Minimum direct gap and effective hole mass of crystals that contain oxygen

Given below are minimum direct gap and effective hole mass of 12 crystals that contain oxygen, as calculated with LDA using SIESTA. The crystal structures had been relaxed with a different method, PBE+D3(BJ), before these calculations. Mean atomic masses are taken from the formulas, not from the calculations.

| crystal | structure | minimum direct gap (eV) | mean atomic mass (u) | hole mass (mₑ) |
|---|---|---|---|---|
| ZnAl2SiO6 | P-3m1 | 0.6 | 24.3 | 1.4 |
| ZrHfGe2O8 | Pmm2 | 0.9 | 45.2 | 1.6 |
| WMoO4 | Cm | 1.3 | 57.3 | 0.5 |
| WMoO4 | P-3m1 | 1.2 | 57.3 | 0.5 |
| KYTaBiO6 | P4mm | 1.5 | 61.4 | 1.1 |
| TiHgBi2O6 | P4mm | 2.1 | 76.2 | 1.0 |
| HfTi2GeO8 | Pmm2 | 2.1 | 39.6 | 2.3 |
| VOF3 | P2_1/c | 3.3 | 24.8 | 6.2 |
| ZrGe2SnO8 | Pmm2 | 0.7 | 40.3 | 1.7 |
| ZnSn3O4 | P4mm | 1.6 | 60.7 | 1.1 |
| CdSnO2 | Imma | 1.0 | 65.8 | 0.4 |
| TiBeBi2O6 | P4mm | 2.2 | 57.1 | 0.6 |

The minimum direct gap ranges from 0.6 eV for ZnAl2SiO6 to 3.3 eV for VOF3. No clear relation between the mean atomic mass and the minimum direct gap is seen in this table.